**Table: Debye temperature and minimum optical phonon frequency for crystals that contain titanium**

The following table gives the Debye temperature and minimum optical phonon frequency of 11 crystals that contain titanium. Every value in it was calculated with PET-OMat-S in UPET.

```
crystal	structure	elastic Debye temperature (K)	min. optical phonon at Γ (cm⁻¹)
Ti4Cr2CN	P-3m1	306.65	45
TiCu2W	P4/mmm	325.97	118
TiTa2CrN4	P3m1	344.28	74
Ti3Ta3SiGe2	P-62m	394.80	109
Ti3Al3Ru2	Pmm2	405.60	54
TiNiSi2	P4/mmm	446.46	84
TiCo4W	Pmma	475.50	-70
ZrHfTi2Si8	C222	546.35	97
TiNb3CN3	P4/mmm	634.80	-195
HfTiNb2C4	R3m	657.40	107
HfTi2CN2	P3m1	669.13	132
```

I can make out no clear relation between minimum optical phonon frequency and Debye temperature in this table. If you see a negative value among these phonon frequencies, read it as imaginary. Such a mode shows that the crystal is not stable in this form. These calculations do not tell me whether all of these crystals can be made, and some of them exist only on paper.